Computed Debye temperature and longitudinal speed of sound of crystals that contain selenium

The table lists Debye temperature and longitudinal speed of sound for 14 crystals that contain selenium, calculated at the PET-OMat-S level with UPET 0.3.1. Mean atomic masses are taken from the formulas rather than computed.

```json
[
  {"crystal": "Li6SeS2 (I4/mmm)", "elastic Debye temperature (K)": 485, "mean atomic mass (u)": 21, "longitudinal speed of sound (km/s)": 6.062},
  {"crystal": "Ta2SeC (Imm2)", "elastic Debye temperature (K)": 423, "mean atomic mass (u)": 113, "longitudinal speed of sound (km/s)": 5.399},
  {"crystal": "Mg6TeSe5 (C2/m)", "elastic Debye temperature (K)": 353, "mean atomic mass (u)": 56, "longitudinal speed of sound (km/s)": 5.004},
  {"crystal": "Zn3SeS2 (I-4m2)", "elastic Debye temperature (K)": 319, "mean atomic mass (u)": 57, "longitudinal speed of sound (km/s)": 4.896},
  {"crystal": "Li2AlInSeS3 (P1)", "elastic Debye temperature (K)": 296, "mean atomic mass (u)": 41, "longitudinal speed of sound (km/s)": 4.604},
  {"crystal": "Mg3CdTe2Se2 (Pmmm)", "elastic Debye temperature (K)": 284, "mean atomic mass (u)": 75, "longitudinal speed of sound (km/s)": 4.276},
  {"crystal": "MgZnTeSe (Cc)", "elastic Debye temperature (K)": 226, "mean atomic mass (u)": 74, "longitudinal speed of sound (km/s)": 3.972},
  {"crystal": "Sn2SeS (R-3m)", "elastic Debye temperature (K)": 228, "mean atomic mass (u)": 87, "longitudinal speed of sound (km/s)": 3.841},
  {"crystal": "Cd5Hg3SeS7 (R3m)", "elastic Debye temperature (K)": 193, "mean atomic mass (u)": 92, "longitudinal speed of sound (km/s)": 3.586},
  {"crystal": "CdNiSe2 (R3m)", "elastic Debye temperature (K)": 141, "mean atomic mass (u)": 82, "longitudinal speed of sound (km/s)": 3.403},
  {"crystal": "YTlSe2 (R-3m)", "elastic Debye temperature (K)": 204, "mean atomic mass (u)": 113, "longitudinal speed of sound (km/s)": 3.329},
  {"crystal": "CdPb3Se2S2 (R3m)", "elastic Debye temperature (K)": 176, "mean atomic mass (u)": 120, "longitudinal speed of sound (km/s)": 3.195},
  {"crystal": "GaAgHg2Se4 (I-42m)", "elastic Debye temperature (K)": 169, "mean atomic mass (u)": 112, "longitudinal speed of sound (km/s)": 3.161},
  {"crystal": "GeSnTeSe (P1)", "elastic Debye temperature (K)": 175, "mean atomic mass (u)": 99, "longitudinal speed of sound (km/s)": 2.944}
]
```

- Where the Debye temperature is higher, the longitudinal speed of sound is usually higher too.
- One departure: CdPb3Se2S2 exceeds CdNiSe2 in Debye temperature (176 K against 141 K), while its longitudinal speed of sound of 3.195 km/s is lower than the 3.403 km/s of CdNiSe2.
- Extremes of longitudinal speed of sound: Li6SeS2 at 6.062 km/s and GeSnTeSe at 2.944 km/s.